The table below lists the surface energy and mean nearest-neighbour distance of 9 films with (11-20) faces that contain sulfur. I calculated all values with MACE-MPA-0 in MACE 0.3.16.

```
crystal,crystal structure,film,surface energy (J/m²),mean nearest-neighbour distance (Å)
ZnHg2SeS2(11-20),P3m1,8.3 Å,0.11,2.4655
ZnCdSeS(11-20),R3m,6.1 Å,0.26,2.4159
CdZnS2(11-20),R3m,6.0 Å,0.37,2.3668
Mg2SeS(11-20),R3m,4.1 Å,0.40,2.4233
Zn2BeS3(11-20),P3m1,7.3 Å,0.40,2.1849
In2S3(11-20),R-3c,13.1 Å,0.40,2.5484
BaNa2S2(11-20),P-3m1,9.1 Å,0.50,2.8436
NaBiS2(11-20),R-3m,6.0 Å,0.58,2.8146
Al2CS(11-20),R3m,5.1 Å,0.74,1.9065
```

The mean nearest-neighbour distance ranges from 1.9065 Å for Al2CS(11-20) up to 2.8436 Å for BaNa2S2(11-20). Among these crystals, knowing the surface energy tells me little about the mean nearest-neighbour distance.